The following table contains calculated values of the band gaps for 13 crystals that contain oxygen. The calculations were carried out in SIESTA with PBE. The structures used here were obtained beforehand by relaxation with PBEsol. The mean atomic mass is included for reference. It is obtained from the formula, not from the calculations.

| crystal | band gap (eV) | mean atomic mass (u) |
|---|---|---|
| NbVO4 (I4_1md) | 0.000 | 35 |
| SrTiO3 (cubic perovskite) | 1.847 | 37 |
| Mg2Pd3O8 (P6_3mc) | 0.791 | 38 |
| Ti3NbO8 (Immm) | 0.000 | 30 |
| Sr2ZrPbO6 (P4/mmm) | 0.759 | 57 |
| LiLaW2O8 (I-4) | 4.000 | 53 |
| TiCd2SiO6 (Fm-3m) | 0.573 | 40 |
| TaNbO5 (Pm) | 1.702 | 51 |
| TiBiO3 (cubic perovskite) | 0.000 | 61 |
| SrCaTiPbO6 (I-4) | 1.727 | 48 |
| GaAgSO (P3m1) | 0.000 | 56 |
| SrRuO3 (Imma) | 0.000 | 47 |
| BaCaPb2O6 (P4/mmm) | 0.000 | 69 |

The band gap and the mean atomic mass do not appear to be related in any clear way here.